For 15 crystals that contain arsenic, the longitudinal speed of sound and bulk modulus were calculated with PET-OMAD-S+D3(BJ) in UPET and are given in the table.

| crystal | structure | longitudinal speed of sound (km/s) | bulk modulus (GPa) |
|---|---|---|---|
| AlGa7In4As6P6 | P1 | 4.9 | 72 |
| Li2BiAsO6 | R3 | 4.7 | 82 |
| Ga7Sb2As5 | R3m | 4.4 | 64 |
| Ir2SbAsS2 | P2_1 | 5.3 | 170 |
| Al5In3As4P4 | P1 | 5.3 | 74 |
| NaLi2As | Heusler | 5.2 | 40 |
| GaInAs2 | Pmn2_1 | 4.2 | 63 |
| AlIn2SbAs2 | Imm2 | 4.1 | 57 |
| In6SbAs3P2 | P31m | 4.1 | 59 |
| Al5SbAs2P2 | I-4m2 | 5.9 | 74 |
| Al3GaIn2As3P3 | Cm | 5.2 | 73 |
| AlGa2As2N | I-4m2 | 5.4 | 95 |
| SbAsTe2Se | P2_1/m | 3.5 | 52 |
| Al4SbAsP2 | Cm | 5.9 | 73 |
| Al5Ga2In3As10 | Pm | 4.8 | 67 |

The bulk modulus ranges from 40 GPa for NaLi2As to 170 GPa for Ir2SbAsS2. Crystals with a higher bulk modulus tend to have a higher longitudinal speed of sound.

An exception appears when Ga7Sb2As5 is compared with NaLi2As. With a bulk modulus of 64 GPa against 40 GPa, Ga7Sb2As5 has the higher bulk modulus, while its longitudinal speed of sound (4.4 km/s) is lower than that of NaLi2As (5.2 km/s). Another exception concerns Li2BiAsO6 and Al3GaIn2As3P3. The bulk modulus of Li2BiAsO6 is higher (82 GPa against 73 GPa), but its longitudinal speed of sound is lower (4.7 km/s against 5.2 km/s for Al3GaIn2As3P3). With a bulk modulus of 72 GPa, AlGa7In4As6P6 is close to Al4SbAsP2 at 73 GPa. The longitudinal speed of sound of AlGa7In4As6P6, 4.9 km/s, differs clearly from the 5.9 km/s of Al4SbAsP2.